The table below lists ionisation energy, band gap and electron affinity for 10 films with (001) faces. All values were calculated at the RPBE level with SIESTA. The calculations were performed on structures previously relaxed with PBEsol.

| crystal | crystal structure | film | ionisation energy (eV) | band gap (eV) | electron affinity (eV) |
|---|---|---|---|---|---|
| Ta3N5(001) | Cmcm | 5.1 Å | 4.75 | 0.75 | 4.0 |
| Al4SiO8(001) | C2/m | 7.4 Å | 6.44 | 2.51 | 3.9 |
| YNbO4(001) | P2/c | 5.3 Å | 6.85 | 4.13 | 2.7 |
| ZrO2(001) | P2_1/c | 7.8 Å | 6.71 | 3.91 | 2.8 |
| ZrHfO4(001) | P2/c | 10.6 Å | 5.46 | 3.32 | 2.1 |
| HfO2(001) | rutile | 8.0 Å | 4.79 | 3.39 | 1.4 |
| Mg4ZnO5(001) | Immm | 7.5 Å | 4.05 | 1.69 | 2.4 |
| GeSnO4(001) | P2_1/c | 4.9 Å | 7.07 | 1.10 | 6.0 |
| KBrO4(001) | I4_1/a | 9.8 Å | 7.18 | 3.28 | 3.9 |
| Si3Ge2(001) | C2/m | 10.6 Å, H-capped | 4.77 | 1.33 | 3.4 |

A larger electron affinity mostly goes with a smaller band gap in this set. YNbO4(001) and ZrHfO4(001) do not follow this tendency. YNbO4(001) has the larger electron affinity (2.7 eV against 2.1 eV), but its band gap (4.13 eV) is larger than that of ZrHfO4(001) (3.32 eV). GeSnO4(001) has the largest electron affinity in this set (6.0 eV). The smallest value is that of HfO2(001) (1.4 eV).